Below are 12 films with (10-10) faces with their mean nearest-neighbour distance and ionisation energy, as calculated in VASP with LDA.

| crystal | crystal structure | film | mean nearest-neighbour distance (Å) | ionisation energy (eV) |
|---|---|---|---|---|
| MgSn2Br6(10-10) | P-31m | 6.1 Å | 2.67 | 6.18 |
| AlN(10-10) | wurtzite | 8.0 Å | 1.81 | 5.90 |
| MgTe(10-10) | NiAs type | 11.0 Å | 2.89 | 5.84 |
| AlP(10-10) | wurtzite | 13.3 Å | 2.32 | 5.82 |
| AlInS3(10-10) | P6_3/mmc | 13.5 Å | 2.38 | 5.73 |
| K2BrCl(10-10) | R-3m | 3.8 Å | 2.89 | 5.65 |
| CdTe(10-10) | wurtzite | 3.9 Å | 2.72 | 5.47 |
| GaP(10-10) | wurtzite | 6.6 Å | 2.28 | 5.44 |
| InN(10-10) | wurtzite | 12.2 Å | 2.09 | 5.39 |
| Cs2ICl(10-10) | R-3m | 10.1 Å | 3.35 | 5.01 |
| InSb(10-10) | wurtzite | 15.7 Å | 2.78 | 4.67 |
| ScAlN2(10-10) | R-3m | 4.3 Å | 1.92 | 3.74 |

The largest mean nearest-neighbour distance in the table belongs to Cs2ICl(10-10) (3.35 Å), the smallest mean nearest-neighbour distance to AlN(10-10) (1.81 Å). We see no clear connection between the mean nearest-neighbour distance and the ionisation energy here.